### The outward shift of the neighbours and density of states near the Fermi level of point defects in crystals that contain carbon

We calculated the outward shift of the neighbours and density of states near the Fermi level of 7 point defects in crystals that contain carbon. The calculations used PBE and were run in GPAW.

| crystal | crystal structure | defect | mean outward shift of neighbours (Å) | DOS within 0.4 eV of the Fermi level (states/eV per atom) |
|---|---|---|---|---|
| Ge3C | P-4m2 | C-on-Ge antisite (next to 4 Ge), cell of 32 atoms | -0.3 | 0.128 |
| NbSi2C3 | P3m1 | Si-on-Nb antisite, cell of 24 atoms | -0.2 | 0.261 |
| Si2GeC | P-4m2 | C-on-Ge antisite, cell of 32 atoms | -0.4 | 0.161 |
| Si4Ge11C | Pm | Si vacancy (site 1 of 4), cell of 31 atoms | -0.2 | 0.186 |
| LaB4C2 | Amm2 | B vacancy (5-fold site), cell of 27 atoms | 0.1 | 0.102 |
| Ge5C | P-62m | C vacancy, cell of 35 atoms | 0.3 | 0.178 |
| SnGeSiC | R3m | Si vacancy, −2% biaxial strain in the (0001) plane, cell of 27 atoms | 0.0 | 0.166 |

The highest density of states near the Fermi level belongs to the Si-on-Nb antisite in NbSi2C3, at 0.261 states/eV per atom. The lowest belongs to the B vacancy in LaB4C2, at 0.102 states/eV per atom. Here the outward shift of the neighbours and the density of states near the Fermi level seem unrelated. Neither tracks the other in a clear way. Of the crystals in the table, 4 contain silicon. They average 0.194 states/eV per atom in density of states near the Fermi level. The remaining crystals average 0.136 states/eV per atom.